We calculated the lattice parameter a, formation energy and band gap of 11 crystals of space group P4/nmm with PBE+D3(BJ), running the calculations in CP2K. The table gathers the results.

```
crystal  a (Å)  formation energy (eV/atom)  band gap (eV)
CsAgCl2   5.06                     −1.3508            2.2
ZnSe      4.08                     −0.5039            1.6
LaAgSO    4.07                     −2.0775            1.4
NaMgAs    4.35                     −0.6492            1.1
CuBr      3.81                     −0.3713            0.9
NaZnAs    4.12                     −0.4466            0.6
NaHgAs    4.45                     −0.2104            0.0
InSb      4.86                      0.0101            0.0
InP       4.54                      0.1051            0.0
NaPbAs    4.94                     −0.1047            0.0
NaAlSi    4.08                     −0.0938            0.0
```

A crystal with a higher formation energy will, more often than not, have a smaller band gap. CsAgCl2 and LaAgSO run against this tendency. CsAgCl2 has the higher formation energy of the two (−1.3508 eV/atom and −2.0775 eV/atom), while its band gap is larger (2.2 eV and 1.4 eV). Group the crystals by whether they contain sodium. The 5 that do have a mean band gap of 0.3 eV, the others one of 1.0 eV.